We calculated the defect formation energy, outward shift of the neighbours and maximum shift of a host atom of 8 point defects in crystals that contain tellurium with rev-vdW-DF2 in VASP and give the results in the table.

\begin{tabular}{lrrrrr}
\hline
crystal & crystal structure & defect & defect formation energy (eV) & mean outward shift of neighbours (Å) & max. shift of a host atom (Å) \\
\hline
Mo2Te3S & P3m1 & S-on-Mo antisite (next to 6 Te), cell of 24 atoms & 2.238 & 0.18 & 0.594 \\
GaGe2SbTe5 & P3m1 & Te-on-Ga antisite, cell of 36 atoms & 0.579 & 0.13 & 0.188 \\
TaWTe4 & P-6m2 & Ta vacancy, cell of 23 atoms & 1.927 & 0.02 & 0.119 \\
W2Te2SeS & P3m1 & S-on-Se antisite, cell of 24 atoms & -0.519 & -0.03 & 0.032 \\
BiSb3Te3Se3 & R3m & Sb vacancy (site 2 of 3), cell of 29 atoms & 2.185 & -0.04 & 0.160 \\
Mo2Te3Se & P-6m2 & Mo vacancy (site 1 of 3), cell of 35 atoms & 3.228 & -0.09 & 0.107 \\
W2Mo2Te5Se3 & P3m1 & W vacancy (next to 6 Te), cell of 35 atoms & 2.621 & -0.09 & 0.111 \\
MoTeSe & P-3m1 & Mo-on-Se antisite, +1.2\% biaxial strain in the (0001) plane, cell of 24 atoms & 4.683 & -0.14 & 0.147 \\
\hline
\end{tabular}

No crystal here has an outward shift of the neighbours above that of the S-on-Mo antisite in Mo2Te3S, which is 0.18 Å, and none has one below that of the Mo-on-Se antisite in MoTeSe, which is -0.14 Å. On the whole, the outward shift of the neighbours falls as the defect formation energy rises: where the defect formation energy is higher, the outward shift of the neighbours tends to be smaller. This does not hold for the S-on-Mo antisite in Mo2Te3S against the S-on-Se antisite in W2Te2SeS. With 2.238 eV its defect formation energy is higher than the -0.519 eV of the S-on-Se antisite in W2Te2SeS, but its outward shift of the neighbours is larger: 0.18 Å compared with -0.03 Å. For these energies, the defects are taken as neutral and the atoms are exchanged with the pure elements.